### Table of maximum shift of a host atom and maximum gap near the Fermi level for lithium interstitials

For 11 lithium interstitials, the maximum shift of a host atom and maximum gap near the Fermi level were calculated with PBEsol using Quantum ESPRESSO and are given below.

| crystal | crystal structure | defect | max. shift of a host atom (Å) | max. gap near the Fermi level (eV) |
|---|---|---|---|---|
| SrMg2N2 | P4mm | Li interstitial, cell of 31 atoms | 0.44 | 0.982 |
| SiGeSn2O8 | C2 | Li interstitial, cell of 25 atoms | 0.39 | 2.021 |
| ScGaO3 | R3c | Li interstitial, cell of 41 atoms | 0.36 | 3.750 |
| CaCdO2 | P-4m2 | Li interstitial, cell of 33 atoms | 0.34 | 1.260 |
| Ge2SiN4 | I-42d | Li interstitial, cell of 29 atoms | 0.22 | 2.255 |
| Si5GeN8 | Pm | Li interstitial, cell of 29 atoms | 0.21 | 3.885 |
| YAl2N3 | Cmc2_1 | Li interstitial, cell of 37 atoms | 0.20 | 2.073 |
| Hf3N4 | I-43d | Li interstitial, cell of 29 atoms | 0.18 | 1.035 |
| Ti3N2O3 | Cmcm | Li interstitial, cell of 49 atoms | 0.16 | 1.627 |
| Al4SbAs2P | Pm | Li interstitial, cell of 33 atoms | 0.15 | 0.508 |
| ScN | zinc blende | Li interstitial, cell of 33 atoms | 0.11 | 2.330 |

With 0.44 Å, the maximum shift of a host atom of the Li interstitial in SrMg2N2 is the largest in the table. That of the Li interstitial in ScN, 0.11 Å, is the smallest. No consistent connection is found here between maximum gap near the Fermi level and maximum shift of a host atom. For the 4 crystals that contain oxygen, the mean maximum shift of a host atom amounts to 0.31 Å. For all others it is 0.22 Å.